# Table of Fermi velocity and density of states near the Fermi level for crystals of two elements

Using VASP, the Fermi velocity and density of states near the Fermi level of 15 crystals of two elements were calculated with SCAN. The results are tabulated below. The calculations were performed on structures relaxed in advance with r2SCAN.

```
crystal	structure	mean Fermi velocity (×10⁵ m/s)	DOS within 0.2 eV of the Fermi level (states/eV per atom)
Ag3Sb	Pmm2	9.7	0.28
InAg	C2/m	12.6	0.30
LaSi2	I4/mmm	7.7	0.37
NbPd3	I4/mmm	4.8	0.44
GaIr	R-3m	6.7	0.57
LaCu2	P6/mmm	5.7	0.59
NbW	Cmme	6.2	0.64
AlRu	R-3m	4.6	0.67
LaCd2	P6/mmm	5.2	0.72
LaPt	Cmcm	5.6	0.72
Cr2In	I4/mmm	3.7	0.72
SrBi	Cmcm	4.3	0.74
PdSe	zinc blende	6.5	0.87
NbW	R-3m	5.2	1.08
CuO	zinc blende	2.9	1.13
```

In general, the density of states near the Fermi level is lower where the Fermi velocity is higher. One exception is given by PdSe and NbPd3, with values of Fermi velocity of 6.5 ×10⁵ m/s and 4.8 ×10⁵ m/s and values of density of states near the Fermi level of 0.87 states/eV per atom and 0.44 states/eV per atom. Here the crystal with the higher Fermi velocity, PdSe, has the higher density of states near the Fermi level. The density of states near the Fermi level is highest for CuO and lowest for Ag3Sb, with values of 1.13 states/eV per atom and 0.28 states/eV per atom respectively.